The table below holds the change in volume per atom, substitution energy and distance to the site's neighbours of 14 point defects in crystals that contain selenium, obtained from PET-OMat-S calculations performed in UPET 0.3.1.

| crystal | crystal structure | defect | change in volume (%) | substitution energy (eV) | mean distance to neighbours (Å) |
|---|---|---|---|---|---|
| HfCu2Se3 | C2/m | I-doped, cell of 24 atoms | 3.67 | 1.3 | 2.97 |
| Cd4SeS3 | Pmm2 | Al-doped, cell of 32 atoms | −1.42 | −0.6 | 2.32 |
| Cr2CuSe4 | spinel | Bi-doped, cell of 28 atoms | 6.66 | 0.9 | 2.73 |
| SnPbTeSe | R3m | I-doped, cell of 28 atoms | 1.31 | −0.1 | 3.40 |
| Ge2Sn4Te3Se3 | Pm | Sb-doped, cell of 24 atoms | −0.82 | 0.7 | 3.04 |
| Ga2TeSe2 | I4_1md | Bi-doped, cell of 30 atoms | 0.15 | 1.2 | 2.75 |
| PbSe | rock salt | Sn-doped, cell of 32 atoms | −0.45 | 0.3 | 3.07 |
| Si3Se2O4 | C2 | B-doped, cell of 27 atoms | −2.48 | 1.9 | 1.42 |
| Pb4Se3S | R-3m | Sb-doped, cell of 32 atoms | 0.69 | 1.8 | 3.12 |
| GeSnSe4 | I-4 | In-doped, cell of 30 atoms | −0.53 | 0.1 | 2.63 |
| La2SeO2 | P-3m1 | Ti-doped, cell of 30 atoms | −2.12 | 3.2 | 1.96 |
| NaInSe2 | R-3m | Pb-doped, cell of 28 atoms | 1.72 | 0.7 | 3.01 |
| Cu2ZnSnSe4 | I-4 | Pt-doped, cell of 40 atoms | −1.46 | 1.5 | 2.46 |
| Pb5Se3S2 | C2/m | Al-doped, cell of 30 atoms | −0.85 | 0.0 | 2.68 |

Among these crystals, the distance to the site's neighbours of I-doped SnPbTeSe is largest, at 3.40 Å. That of B-doped Si3Se2O4 is smallest, at 1.42 Å. In most cases, the distance to the site's neighbours is larger where the change in volume per atom is larger. Compared with Sn-doped PbSe, Bi-doped Cr2CuSe4 has a larger change in volume per atom, 6.66 % against −0.45 %, and nevertheless a smaller distance to the site's neighbours, 2.73 Å against 3.07 Å. The 4 crystals that contain lead have a mean distance to the site's neighbours of 3.07 Å, the others one of 2.53 Å. Defect energies are referenced to the pure elements as reservoirs for exchanged atoms, and all defects are neutral.